The following table gathers calculated volume per atom, density, band gap and formation energy for 10 crystals of space group P2/c. The calculations were performed in VASP 6.6.1 at the PBE level.

| crystal | volume per atom (Å³) | density (g/cm³) | band gap (eV) | formation energy (eV/atom) |
|---|---|---|---|---|
| HfTiSi4 | 15.2 | 6.17 | 0.0 | −0.521 |
| WGeO4 | 14.5 | 6.12 | 2.1 | −1.776 |
| LaTaO4 | 14.1 | 7.55 | 3.9 | −3.266 |
| ZrWO4 | 13.7 | 6.87 | 0.0 | −2.420 |
| TiVSi4 | 13.5 | 4.34 | 0.0 | −0.504 |
| HfWO4 | 11.9 | 9.89 | 0.0 | −2.560 |
| ZnTeO4 | 11.7 | 6.07 | 0.6 | −1.093 |
| ZnSnO3 | 11.7 | 6.58 | 0.0 | −1.380 |
| WMoO4 | 11.1 | 8.55 | 0.0 | −1.905 |
| TiWO4 | 10.9 | 7.51 | 0.0 | −2.414 |

On the whole, crystals with a higher density have a lower formation energy, though the tendency is not without exceptions. Compare WMoO4 with ZrWO4: the density is higher for WMoO4 (8.55 g/cm³, against 6.87 g/cm³), whereas the formation energy is higher (−1.905 eV/atom, against −2.420 eV/atom).